## Computed density and volume per atom in crystals of space group F-43m

Calculations with r2SCAN in the unnamed plane-wave code give the density and volume per atom of the 7 crystals of space group F-43m listed here.

| crystal | density (g/cm³) | volume per atom (Å³) |
|---|---|---|
| TiSiO4 | 1.893 | 20.46 |
| SiGeO4 | 2.438 | 18.70 |
| HfSiO4 | 3.263 | 22.95 |
| LiScRhSb | 6.984 | 16.44 |
| LiYRhSb | 7.336 | 18.14 |
| TiAlCoRu | 7.532 | 12.94 |
| LiYbRhSb | 9.306 | 18.05 |

Of the crystals in the table, HfSiO4 has the largest volume per atom at 22.95 Å³, and TiAlCoRu has the smallest, at 12.94 Å³. Crystals with a larger volume per atom tend to have a lower density.

HfSiO4 and TiSiO4 go against this tendency. The volume per atom of HfSiO4 is larger (22.95 Å³ against 20.46 Å³), while its density is higher: 3.263 g/cm³ against 1.893 g/cm³. The higher density of HfSiO4 comes from its heavier atoms. Their mean mass is 45 u, compared with 23 u for TiSiO4, and this is enough to make up for the larger volume per atom of HfSiO4, because density is mean atomic mass over volume per atom. The 3 crystals that contain oxygen have a mean volume per atom of 20.70 Å³, compared with 16.39 Å³ for the others.